Density and formation energy of crystals that contain nickel

The table lists the density and formation energy of 9 crystals that contain nickel. All values were calculated with PBE in the unnamed code. Calculations of this kind do not show whether a crystal can be made, and some of the crystals here exist only on paper.

| crystal | structure | density (g/cm³) | formation energy (eV/atom) |
|---|---|---|---|
| MnFeNi | Fmm2 | 8.49 | 0.02 |
| NiCu3Sb3As5 | Pm | 6.91 | 0.01 |
| Ni2CuSn | Amm2 | 9.25 | -0.11 |
| Fe3Co4Ni2Ge3 | P-3m1 | 8.63 | -0.14 |
| LaNiC2 | Amm2 | 6.57 | -0.32 |
| Ni4IrSi10 | Immm | 5.67 | -0.40 |
| CoNiSi4 | Imma | 4.90 | -0.45 |
| ZnFeNiO4 | Imma | 5.73 | -1.16 |
| CsRbNi2Cl6 | P-6m2 | 3.34 | -1.24 |

Where the density was higher, the formation energy was mostly higher too. An example that did not follow was Ni2CuSn against MnFeNi. The density was 9.25 g/cm³ for Ni2CuSn and 8.49 g/cm³ for MnFeNi, yet the formation energy of Ni2CuSn (-0.11 eV/atom) was lower than that of MnFeNi (0.02 eV/atom).